This table contains band gaps of 7 crystals that contain arsenic. The values come from PBE0 calculations run in VASP 6.6.1. The crystal structures were relaxed with PBEsol beforehand. The column for mean atomic mass is computed from the formula alone.

```
crystal             band gap (eV)  mean atomic mass (u)
In6SbAs4P (P3m1)              0.5                  95.1
Al2In2Sb3As (Amm2)            1.3                  90.5
CdAs2 (I4_122)                1.7                  87.4
Ba2CdAs2 (Cmc2_1)             1.7                 107.4
Al3In2SbAs4 (R3m)             1.8                  73.2
Ga4As3P (Pmm2)                2.4                  66.8
BaNaCeAsO6 (F-43m)            4.4                  47.1
```

The largest band gap in the table belongs to BaNaCeAsO6 (4.4 eV), the smallest to In6SbAs4P (0.5 eV). Crystals with a larger band gap tend to have a lower mean atomic mass. Compared with Al2In2Sb3As, Ba2CdAs2 has a larger band gap (1.7 eV against 1.3 eV) but a higher mean atomic mass (107.4 u against 90.5 u), contrary to the tendency. The 3 crystals that contain indium have a mean band gap of 1.2 eV. For the others the mean is 2.5 eV.